Computed lattice parameter c and mean nearest-neighbour distance for crystals of space group R3c

This table brings together 9 crystals of space group R3c and reports their lattice parameter c and mean nearest-neighbour distance, which we compute with PW91 in SIESTA.

\begin{tabular}{lrr}
\hline
crystal & c (Å) & mean nearest-neighbour distance (Å) \\
\hline
AlInO3 & 13.463 & 1.955 \\
ScInO3 & 14.592 & 2.094 \\
GaInO3 & 14.024 & 2.008 \\
LiNbO3 & 13.965 & 1.936 \\
ScBiO3 & 14.577 & 2.137 \\
LiTaO3 & 13.872 & 1.956 \\
YScO3 & 14.449 & 2.108 \\
TiRuO3 & 15.119 & 1.978 \\
AlGaO3 & 13.340 & 1.904 \\
\hline
\end{tabular}

A larger mean nearest-neighbour distance usually goes with a larger lattice parameter c, although the trend is not strict. YScO3 and TiRuO3 run against this trend: YScO3 has the larger mean nearest-neighbour distance (2.108 Å against 1.978 Å), yet its lattice parameter c is smaller, 14.449 Å against 15.119 Å. The mean nearest-neighbour distance ranges from 1.904 Å for AlGaO3 to 2.137 Å for ScBiO3.